**Computed transverse speed of sound, Poisson's ratio and lattice parameter b of crystals of space group P1 that contain tin**

For 10 crystals of space group P1 that contain tin, the transverse speed of sound, Poisson's ratio and lattice parameter b were calculated with PET-OMAD-S using UPET, and the results are collected in the table.

<table>
<tr><th>crystal</th><th>transverse speed of sound (km/s)</th><th>Poisson's ratio</th><th>b (Å)</th></tr>
<tr><td>Si5GeSn2</td><td>2.978</td><td>0.278</td><td>8.10</td></tr>
<tr><td>Si10Ge5Sn</td><td>3.435</td><td>0.261</td><td>7.87</td></tr>
<tr><td>Si22GeSn</td><td>4.145</td><td>0.265</td><td>7.76</td></tr>
<tr><td>Ge2SnPbBi4Te10</td><td>1.500</td><td>0.271</td><td>7.58</td></tr>
<tr><td>Zn2SnPbSb2As2</td><td>1.759</td><td>0.323</td><td>7.52</td></tr>
<tr><td>In2CdSnAs3P</td><td>2.180</td><td>0.295</td><td>7.37</td></tr>
<tr><td>Si8GeSn</td><td>3.684</td><td>0.266</td><td>6.80</td></tr>
<tr><td>HfSi2Ge2SnN8</td><td>3.594</td><td>0.281</td><td>5.83</td></tr>
<tr><td>ZnHgSnSe3S</td><td>1.698</td><td>0.256</td><td>5.75</td></tr>
<tr><td>Cd4Si2GeSnN8</td><td>3.260</td><td>0.307</td><td>5.58</td></tr>
</table>

The largest lattice parameter b in the table was found for Si5GeSn2 (8.10 Å), the smallest lattice parameter b for Cd4Si2GeSnN8 (5.58 Å). Comparing the Poisson's ratio with the lattice parameter b gave no clear pattern for the crystals in the table.